Here 11 films with (11-20) faces are compared by their work function and density of states near the Fermi level, each value calculated with LDA as implemented in GPAW 26.7.0. The crystal structures used here had previously been relaxed with PBE.

| crystal | crystal structure | film | work function (eV) | DOS within 0.2 eV of the Fermi level (states/eV per atom) |
|---|---|---|---|---|
| Bi(11-20) | R-3m | 13.7 Å | 4.342 | 0.32 |
| Ge2PbC(11-20) | P-6m2 | 7.9 Å | 4.210 | 0.36 |
| SnGeSiC(11-20) | P3m1 | 5.6 Å | 5.123 | 0.39 |
| Na6SiTe(11-20) | P-6m2 | 8.0 Å | 3.065 | 0.45 |
| CuSi2P3(11-20) | P3m1 | 7.5 Å | 4.866 | 0.49 |
| CoPdO2(11-20) | R-3m | 8.6 Å | 5.076 | 0.58 |
| PdTe(11-20) | – | 10 Å, Pd at the surface | 5.066 | 0.59 |
| Cu2TeSe(11-20) | P-6m2 | 10.1 Å | 5.297 | 0.61 |
| Al4AuPd(11-20) | R-3m | 4.2 Å | 4.708 | 0.63 |
| CuPt(11-20) | R-3m | 8.2 Å | 5.269 | 0.84 |
| Ir(11-20) | hcp | 4.1 Å | 5.388 | 1.80 |

If the rows are compared pairwise, the one with the higher density of states near the Fermi level usually also has the larger work function. Compare Al4AuPd(11-20) with SnGeSiC(11-20). With 0.63 states/eV per atom against 0.39 states/eV per atom, Al4AuPd(11-20) has the higher density of states near the Fermi level, and still its work function is smaller: 4.708 eV against 5.123 eV. Reading down the column, Ir(11-20) has the highest density of states near the Fermi level, 1.80 states/eV per atom, and Bi(11-20) the lowest, 0.32 states/eV per atom.